The table lists maximum atomic spin moments for 11 crystals of four elements, calculated with WC in SIESTA. Before the calculations, each structure was relaxed with PBEsol. The mean atomic mass column follows directly from each formula and was not calculated.

```
crystal     structure  mean atomic mass (u)  max. spin moment of an atom (μB)
MnCdB4H16        Cmm2                  10.3                              4.33
LaAl2FeO6       I-42m                  34.5                              4.02
Sr2MnCoO6      P4/mmm                  38.5                              2.46
TiNbCrN3        P-3m1                  39.1                              2.24
Ca2CuWO6        Fm-3m                  42.4                              0.00
HfTiCr2N4        P2/m                  48.3                              2.31
ZrHf2Cr3N6       Amm2                  57.4                              2.66
MnFeCoNi9        P4mm                  58.2                              3.30
Fe7CoNi5Pd       P4mm                  60.7                              2.76
CuWPb2O6        Fm-3m                  75.8                              0.00
MnPb2TeSe2       P3m1                 125.8                              4.55
```

No clear link between the mean atomic mass and the maximum atomic spin moment appears here. Averaged over the 4 crystals that contain manganese, the maximum atomic spin moment is 3.66 μB. For the rest it is 2.00 μB.